Using SIESTA 5.4.2 at the PBEsol level, we obtain the formation energies of 13 crystals of three elements, listed in the table. Unlike the other columns, the mean atomic mass results from the formula alone.

| crystal | mean atomic mass (u) | formation energy (eV/atom) |
|---|---|---|
| VOF (R-3) | 28.65 | -2.58 |
| Ca2SnO4 (I4/mmm) | 37.55 | -2.53 |
| TiSeS (Cm) | 52.97 | -1.36 |
| La4Zr3O12 (R-3) | 53.75 | -3.60 |
| BaMnS3 (P6_3/mmc) | 57.69 | -1.46 |
| Cs2TiCl6 (Fm-3m) | 58.49 | -2.10 |
| In3Cu5O4 (Pm) | 60.52 | -0.42 |
| KTaO2 (P6_3/mmc) | 63.01 | -2.30 |
| GaInAs2 (R3m) | 83.60 | -0.25 |
| In2SbF (P4/nmm) | 92.60 | -0.82 |
| Nb3Co7W3 (R3m) | 95.60 | -0.15 |
| W5SiB2 (I4/mcm) | 121.11 | -0.34 |
| VTl3Se4 (I-43m) | 122.50 | -0.53 |

Nb3Co7W3 has the highest formation energy in the table (-0.15 eV/atom), and La4Zr3O12 has the lowest formation energy (-3.60 eV/atom). Crystals with a higher formation energy mostly have a higher mean atomic mass as well. TiSeS departs from this tendency. Its formation energy is higher than that of KTaO2 (-1.36 eV/atom against -2.30 eV/atom), but its mean atomic mass is lower (52.97 u against 63.01 u).